## Maximum zone-centre phonon frequency without LO shift, minimum optical phonon frequency, minimum direct gap and volume per atom of crystals of three elements

The table below lists the maximum zone-centre phonon frequency without LO shift, minimum optical phonon frequency, minimum direct gap and volume per atom of 7 crystals of three elements. All values were calculated with r2SCAN in VASP.

\begin{tabular}{lrrrr}
\hline
crystal & max. phonon at Γ, no LO shift (cm⁻¹) & min. optical phonon at Γ (cm⁻¹) & minimum direct gap (eV) & volume per atom (Å³) \\
\hline
Ag4Br3Cl (Pm-3m) & 141.7 & 24.7 & 3.35 & 23.5 \\
MgHgTe2 (I-42d) & 255.9 & 25.6 & 1.23 & 34.6 \\
Ag2BrCl (P4/mmm) & 158.0 & 28.5 & 3.37 & 22.8 \\
GaInS3 (R3c) & 355.7 & 66.8 & 0.98 & 20.2 \\
Sc3C2Cl (P-3m1) & 627.6 & 111.8 & 0.81 & 15.1 \\
Be2TeSe (I-42d) & 568.4 & 116.7 & 2.62 & 19.9 \\
Al2GaN3 (Immm) & 674.1 & 204.2 & 3.59 & 8.6 \\
\hline
\end{tabular}

The volume per atom ranged from 8.6 Å³ for Al2GaN3 to 34.6 Å³ for MgHgTe2. Crystals with a higher minimum optical phonon frequency tended to have a smaller volume per atom. This did not hold for MgHgTe2 and Ag4Br3Cl. The minimum optical phonon frequency of MgHgTe2 was higher, 25.6 cm⁻¹ against 24.7 cm⁻¹, yet its volume per atom was larger, 34.6 Å³ against 23.5 Å³.